A table of bulk modulus, Debye temperature and Poisson's ratio for crystals of space group Cm that contain nitrogen

For 7 crystals of space group Cm that contain nitrogen we list here the bulk modulus, Debye temperature and Poisson's ratio, which were obtained from calculations with GFN1-xTB, carried out in tblite.

<table>
<tr><th>crystal</th><th>bulk modulus (GPa)</th><th>elastic Debye temperature (K)</th><th>Poisson's ratio</th></tr>
<tr><td>GaIn3AsN3</td><td>65.45</td><td>196.90</td><td>0.3978</td></tr>
<tr><td>B4PN3</td><td>287.23</td><td>1427.01</td><td>0.1795</td></tr>
<tr><td>B8P3N5</td><td>258.03</td><td>1327.54</td><td>0.1785</td></tr>
<tr><td>AlB3PN3</td><td>152.24</td><td>782.29</td><td>0.3009</td></tr>
<tr><td>Al4Ga4P7N</td><td>70.14</td><td>421.14</td><td>0.2723</td></tr>
<tr><td>B5P4N</td><td>182.94</td><td>1027.34</td><td>0.1918</td></tr>
<tr><td>Al6GaAs6N</td><td>66.17</td><td>328.18</td><td>0.3061</td></tr>
</table>

Ranked by bulk modulus or ranked by Debye temperature, the crystals come out in the same order, without exception. Among these crystals the Debye temperature is highest for B4PN3, at 1427.01 K, and lowest for GaIn3AsN3, at 196.90 K. The 4 crystals that contain boron have a mean Debye temperature of 1141.05 K, whereas the others average 315.41 K.